### Calculated density of states near the Fermi level and mean nearest-neighbour distance of films with (11-20) faces

The following values of density of states near the Fermi level and mean nearest-neighbour distance for 20 films with (11-20) faces are calculated, not measured. The calculations used PBE as implemented in the unnamed code.

| crystal | crystal structure | film | DOS within 0.2 eV of the Fermi level (states/eV per atom) | mean nearest-neighbour distance (Å) |
|---|---|---|---|---|
| MoSiC2(11-20) | P3m1 | 6.2 Å | 0.37 | 1.8830 |
| Si3Ge2Sn2C3(11-20) | R3m | 5.4 Å | 0.47 | 1.9934 |
| MoC(11-20) | WC type | 4.4 Å | 0.67 | 2.0753 |
| HfTaNb2N4(11-20) | P3m1 | 7.5 Å | 0.61 | 2.1084 |
| NbN(11-20) | – | 8 Å, Nb at the surface | 0.52 | 2.1098 |
| HfWN2(11-20) | P-6m2 | 7.4 Å | 0.56 | 2.1229 |
| TaW2N3(11-20) | P-6m2 | 7.3 Å | 0.45 | 2.1250 |
| ZrHfCN(11-20) | R3m | 9.8 Å | 0.39 | 2.2079 |
| CoNi2IrSi6Ge2(11-20) | – | 8 Å, Ir at the surface | 0.37 | 2.3567 |
| Zr2SnC(11-20) | P6_3/mmc | 8.4 Å | 0.51 | 2.4292 |
| Al3Ni2Pt2Ge3(11-20) | – | 8 Å, Ge at the surface | 0.40 | 2.4661 |
| Cu2TeSe(11-20) | P-6m2 | 4.1 Å | 1.02 | 2.4927 |
| CuPt(11-20) | R-3m | 6.8 Å | 0.72 | 2.5928 |
| In2SbP(11-20) | – | 8 Å, P at the surface | 0.45 | 2.7595 |
| AlAg(11-20) | R-3m | 13.3 Å | 0.40 | 2.7682 |
| BaSi2(11-20) | CdI2 type | 6.1 Å | 0.56 | 2.7728 |
| ScSb3Te2Se(11-20) | R3m | 6.2 Å | 0.42 | 2.8158 |
| Sb(11-20) | R-3m | 4.4 Å | 0.31 | 2.8928 |
| Zr3Hf2Ga(11-20) | – | 10 Å, Ga at the surface | 1.27 | 2.9709 |
| MgZr3Hf2(11-20) | – | 10 Å, Mg at the surface | 1.09 | 3.0835 |

- Knowing the density of states near the Fermi level of a crystal in this set gives little indication of its mean nearest-neighbour distance.
- Splitting the table, the 4 crystals that contain zirconium give a mean density of states near the Fermi level of 0.82 states/eV per atom, while the others give 0.52 states/eV per atom.
- The density of states near the Fermi level ranges from 0.31 states/eV per atom for Sb(11-20) to 1.27 states/eV per atom for Zr3Hf2Ga(11-20).